Calculations with PET-OMat-S in UPET 0.3.1 were carried out for 18 crystals of three elements, and the resulting Debye temperature, mean nearest-neighbour distance and elastic constant C44 are tabulated below.

\begin{tabular}{lrrrr}
\hline
crystal & structure & elastic Debye temperature (K) & mean nearest-neighbour distance (Å) & C44 (GPa) \\
\hline
SrCuH3 & cubic perovskite & 437.5 & 2.0371 & 48.56 \\
RbRe2O6 & Fd-3m & 448.9 & 2.0791 & 89.06 \\
Ta3Al3C5 & P6\_3/mmc & 550.1 & 2.0856 & 151.19 \\
TiTa2C2 & R-3m & 487.4 & 2.1706 & 120.12 \\
WMoN2 & P-3m1 & 638.7 & 2.1877 & 279.22 \\
GaIn2N3 & I4/mmm & 506.3 & 2.2032 & 128.58 \\
Zn5Te2S3 & I-4m2 & 276.3 & 2.4689 & 35.51 \\
Zr2NbC & P6\_3/mmc & 250.3 & 2.5010 & 20.84 \\
Co5Ni2Pt3 & P3m1 & 320.9 & 2.5044 & 30.33 \\
TiTa3P4 & Pm-3m & 374.3 & 2.5212 & 42.28 \\
HfPtGe & half-Heusler & 264.1 & 2.6732 & 71.70 \\
EuPd2Ge2 & P4/nmm & 205.8 & 2.6814 & 33.45 \\
LaMn4In8 & I4/mmm & 292.3 & 2.8237 & 46.53 \\
CaAg3Pt2 & P6/mmm & 243.2 & 2.8271 & 39.62 \\
MgCd2Te3 & P3m1 & 161.4 & 2.8441 & 10.80 \\
MnCrTe2 & P4/mmm & 237.5 & 2.8616 & 19.00 \\
In2AuSb3 & P-3m1 & 129.4 & 2.9418 & 22.50 \\
Sn3TeSe2 & P-3m1 & 209.8 & 3.0630 & 39.16 \\
\hline
\end{tabular}

Of the crystals listed, WMoN2 has the highest Debye temperature (638.7 K), while In2AuSb3 has the lowest Debye temperature (129.4 K). Crystals with a higher Debye temperature are generally found to have a higher elastic constant C44 as well, although the trend is not followed in every case. The trend does not hold for Co5Ni2Pt3 and CaAg3Pt2: although Co5Ni2Pt3 has the higher Debye temperature of the two (320.9 K against 243.2 K), its elastic constant C44 of 30.33 GPa is lower than the 39.62 GPa of CaAg3Pt2. A further exception is given by Zr2NbC and EuPd2Ge2: Zr2NbC has the higher Debye temperature (250.3 K against 205.8 K), yet its elastic constant C44 of 20.84 GPa is lower than the 33.45 GPa found for EuPd2Ge2. A mean Debye temperature of 470.6 K is obtained for the 3 crystals that contain tantalum, and one of 308.2 K for the rest.